For 14 crystals of space group Fm-3m that contain oxygen, the band gap and lattice parameter a given here were obtained from calculations with optB88-vdW, performed in SIESTA 5.4.2. The mean atomic mass follows from the formula of each compound and is included for reference, not as a calculated result.

| crystal | band gap (eV) | a (Å) | mean atomic mass (u) |
|---|---|---|---|
| Ca2TiMoO6 | 0.00 | 7.821 | 32.0 |
| Sr2NbAlO6 | 2.92 | 7.855 | 39.1 |
| NbAlPb2O6 | 2.60 | 7.917 | 63.0 |
| BaSrTi2O6 | 1.78 | 7.951 | 41.7 |
| Sr2NbGaO6 | 3.24 | 7.971 | 43.4 |
| TiMoPb2O6 | 0.00 | 7.988 | 65.4 |
| Sr2ScNbO6 | 2.66 | 8.137 | 40.9 |
| Ba2ZrTiO6 | 2.31 | 8.230 | 51.0 |
| Sr2NbInO6 | 3.54 | 8.249 | 47.9 |
| BaSrZr2O6 | 3.17 | 8.396 | 50.3 |
| Sr2HfPbO6 | 2.11 | 8.418 | 65.7 |
| Ba2HfPbO6 | 1.70 | 8.543 | 75.6 |
| Ba2ZrPbO6 | 1.69 | 8.572 | 66.9 |
| Sr2LaNbO6 | 3.00 | 8.647 | 50.3 |

Of all the entries, Sr2LaNbO6 shows the largest lattice parameter a (8.647 Å), while Ca2TiMoO6 shows the smallest lattice parameter a (7.821 Å). The mean atomic mass and the lattice parameter a vary largely in the same direction: a higher mean atomic mass usually coincides with a larger lattice parameter a.

NbAlPb2O6 and Sr2ScNbO6 do not follow the tendency. The mean atomic mass is 63.0 u for NbAlPb2O6 and 40.9 u for Sr2ScNbO6, so higher for NbAlPb2O6, while the lattice parameter a of NbAlPb2O6 (7.917 Å) is smaller than that of Sr2ScNbO6 (8.137 Å). A further exception is found for TiMoPb2O6 and BaSrZr2O6: TiMoPb2O6 has the higher mean atomic mass of the two (65.4 u against 50.3 u), yet its lattice parameter a of 7.988 Å is smaller than that of BaSrZr2O6 (8.396 Å).

Computations of this nature leave open whether every one of these crystals can be produced, and a number of them remain theoretical.